### Calculated density of states near the Fermi level and net spin moment per atom of films that contain iron

The table lists density of states near the Fermi level and net spin moment per atom for 13 films that contain iron. All values were calculated with HSE06 in the unnamed plane-wave code. The geometries used here come from a prior PBEsol relaxation.

```
crystal,crystal structure,film,DOS within 0.2 eV of the Fermi level (states/eV per atom),net moment per atom (μB)
Mn4Fe4N(111),–,"8 Å, Fe at the surface",0.288,2.70
Fe2Co3(0001),–,"10 Å, Fe at the surface",0.567,2.26
CrFeCoGe(110),F-43m,4.0 Å,0.308,2.24
Fe2Si(11-20),P-3m1,5.8 Å,0.222,1.79
AlFe4Si2(001),–,"10 Å, Si at the surface",0.233,1.55
AlIn2Fe4(001),–,"10 Å, In at the surface",0.405,1.54
AlGa2Fe4(001),–,"10 Å, Ga at the surface",0.260,1.46
InFe4Sn3(10-11),–,"8 Å, In at the surface",0.336,1.37
Fe4Sn3Pb(10-11),–,"8 Å, Pb at the surface",0.288,1.36
FeSn(10-11),–,"8 Å, Sn at the surface",0.284,1.35
Fe4GeSn3(10-11),–,"8 Å, Ge at the surface",0.265,1.34
FeBi2(101),I4/mcm,6.5 Å,0.330,0.98
Fe2Co3Pt15(111),–,"11 Å, Fe at the surface",0.486,0.96
```

In this table the density of states near the Fermi level and the net spin moment per atom show no clear relation.